# Density and volume per atom across elemental crystals

Calculated values of the density and volume per atom are reported here for 10 elemental crystals. All calculations used PBEsol as implemented in the unnamed code.

| crystal | structure | density (g/cm³) | volume per atom (Å³) |
|---|---|---|---|
| In | Pm-3n | 7.3 | 26.21 |
| Hf | fcc | 13.7 | 21.60 |
| Si | P4_32_12 | 2.6 | 17.79 |
| Zr | R-3m | 6.8 | 22.23 |
| Rb | hcp | 1.6 | 86.48 |
| Au | I4/mmm | 19.1 | 17.11 |
| Cs | Cmcm | 2.0 | 108.31 |
| Sr | P6_3/mmc | 2.8 | 52.12 |
| La | P6/mmm | 6.7 | 34.24 |
| Rh | I4_1/amd | 11.4 | 14.97 |

Volume per atom and density broadly run against each other in this set, with a larger volume per atom usually matched by a lower density. The tendency does not hold for In and Si. Although In has a larger volume per atom (26.21 Å³, against 17.79 Å³ for Si), its density of 7.3 g/cm³ is higher than the 2.6 g/cm³ of Si.

Density is the mean atomic mass divided by the volume per atom. For In, the larger volume per atom is outweighed by a heavier mean atomic mass, 114.8 u compared with 28.1 u for Si, and In is therefore the denser crystal. Among the crystals listed, Cs has the largest volume per atom (108.31 Å³) and Rh the smallest (14.97 Å³).